# Table of minimum direct gap and formation energy: crystals with the half-Heusler structure

This entry records minimum direct gap and formation energy for 9 crystals with the half-Heusler structure. None of the values are measured: each comes from an SCAN calculation in GPAW 26.7.0.

| crystal | minimum direct gap (eV) | formation energy (eV/atom) |
|---|---|---|
| HfNiSn | 1.4 | -0.77 |
| TiNiGe | 1.6 | -0.83 |
| KNaSe | 2.6 | -1.20 |
| NaSrAs | 1.9 | -1.00 |
| VFeBi | 1.3 | 0.17 |
| NaSrP | 2.2 | -0.96 |
| LiAlGe | 1.8 | -0.33 |
| NaSrSb | 2.0 | -0.90 |
| TiNiSi | 1.6 | -0.85 |

The minimum direct gap is largest for KNaSe (2.6 eV) and smallest for VFeBi (1.3 eV). There is a general tendency in the table for a larger minimum direct gap to go with a lower formation energy, although it does not hold for every pair.

LiAlGe goes against this: its minimum direct gap is larger than that of TiNiGe (1.8 eV against 1.6 eV), yet its formation energy is higher (-0.33 eV/atom against -0.83 eV/atom). Replacing one element by its heavier neighbour in the same group does not shift the minimum direct gap consistently one way, as NaSrP 2.2 eV, NaSrAs 1.9 eV, NaSrSb 2.0 eV shows.